Below are the calculated density of states near the Fermi level and work function of 10 films with (110) faces that contain nickel. All values were obtained with LDA in SIESTA 5.4.2. The geometries used here had been relaxed with PBE.

| crystal | crystal structure | film | DOS within 0.2 eV of the Fermi level (states/eV per atom) | work function (eV) |
|---|---|---|---|---|
| Nb3ZnNi(110) | I4mm | 9.3 Å | 0.9 | 4.447 |
| MnNi2Sn(110) | Heusler | 8.6 Å | 0.7 | 4.498 |
| Al3NiAg2(110) | P4/mmm | 6.3 Å | 0.4 | 4.553 |
| FeNi(110) | P4/nmm | 5.3 Å | 1.2 | 4.620 |
| FeCoNi2B2(110) | Fmm2 | 5.4 Å | 1.0 | 4.649 |
| AlNi(110) | CsCl type | 22.5 Å | 0.5 | 4.809 |
| NiRu3(110) | Cmc2_1 | 9.0 Å | 1.5 | 4.815 |
| Fe2CoNi(110) | P4/mmm | 6.2 Å | 1.0 | 4.935 |
| FeNiPt2(110) | P4/mmm | 7.7 Å | 1.4 | 5.265 |
| NiPt(110) | P4/mmm | 15.4 Å | 1.7 | 5.352 |

The work function and the density of states near the Fermi level generally rise together across the table. Al3NiAg2(110) and Nb3ZnNi(110) run against this tendency: Al3NiAg2(110) has the larger work function (4.553 eV against 4.447 eV), yet its density of states near the Fermi level is lower (0.4 states/eV per atom against 0.9 states/eV per atom). AlNi(110) and NiRu3(110) match closely in work function (4.809 eV, 4.815 eV) but not in density of states near the Fermi level (0.5 states/eV per atom, 1.5 states/eV per atom).